**Formation energy, volume per atom and maximum atomic spin moment of crystals of space group P6/mmm that contain tin**

I ran PBE+U calculations in VASP for 12 crystals of space group P6/mmm that contain tin and collected their formation energy, volume per atom and maximum atomic spin moment in the table below. The mean atomic mass in the table is not a calculated result. It follows directly from the chemical formula.

| crystal | formation energy (eV/atom) | volume per atom (Å³) | mean atomic mass (u) | max. spin moment of an atom (μB) |
|---|---|---|---|---|
| EuMn6Ga2Sn4 | -0.07 | 17.46 | 84.3 | 6.74 |
| EuMn6Ge2Sn4 | -0.12 | 17.09 | 84.7 | 6.74 |
| EuFe6Ge2Sn4 | -0.11 | 16.65 | 85.2 | 6.73 |
| EuV6Sn6 | -0.13 | 19.10 | 90.0 | 6.67 |
| GdFe6Ag2Sn4 | 0.00 | 17.15 | 91.0 | 7.04 |
| EuMn6Sn6 | -0.06 | 18.25 | 91.8 | 6.79 |
| GdMn6Sn6 | -0.12 | 17.88 | 92.2 | 7.09 |
| GdFe6Sn6 | -0.10 | 17.68 | 92.7 | 7.00 |
| EuCo6Sn6 | -0.09 | 16.89 | 93.7 | 6.71 |
| EuCo3Sn2 | -0.06 | 18.24 | 94.4 | 6.76 |
| GdV6Sn4Pb2 | -0.07 | 19.26 | 104.0 | 6.93 |
| EuNb6Cd2Sn4 | -0.06 | 22.15 | 108.4 | 6.71 |

Knowing the maximum atomic spin moment of a crystal in this set tells me little about its formation energy. No crystal in the table exceeds GdMn6Sn6 in maximum atomic spin moment (7.09 μB), and none falls below EuV6Sn6 (6.67 μB).